**Computed maximum gap near the Fermi level and maximum shift of a host atom for oxygen interstitials**

This table contains maximum gap near the Fermi level and maximum shift of a host atom of 11 oxygen interstitials, computed at the PBE level with VASP.

| crystal | crystal structure | defect | max. gap near the Fermi level (eV) | max. shift of a host atom (Å) |
|---|---|---|---|---|
| Sc2InN3 | I4/mmm | O interstitial, cell of 31 atoms | 1.1 | 0.6 |
| SiCO4 | C222_1 | O interstitial, cell of 25 atoms | 5.0 | 0.7 |
| Mg2Zr3O8 | P6_3mc | O interstitial, cell of 27 atoms | 3.5 | 0.4 |
| HfGeO4 | I4_1/a | O interstitial, cell of 25 atoms | 4.0 | 0.9 |
| ZnCoO3 | R-3 | O interstitial, cell of 41 atoms | 0.5 | 0.9 |
| GaAl3N4 | R-3m | O interstitial, cell of 33 atoms | 2.9 | 0.7 |
| KCl | rock salt | O interstitial, cell of 33 atoms | 3.3 | 0.6 |
| Mg7ZnO8 | C2/m | O interstitial, cell of 33 atoms | 3.4 | 0.6 |
| Zr2HfTiO8 | P-42m | O interstitial, cell of 25 atoms | 3.1 | 0.6 |
| CsKBr2 | R-3m | O interstitial, cell of 29 atoms | 2.7 | 0.5 |
| GaAl3As4 | Pm | O interstitial, cell of 33 atoms | 1.1 | 0.5 |

The largest maximum gap near the Fermi level in the table is found for the O interstitial in SiCO4 (5.0 eV), the smallest for the O interstitial in ZnCoO3 (0.5 eV). No clear relation between the maximum shift of a host atom and the maximum gap near the Fermi level is seen in this table.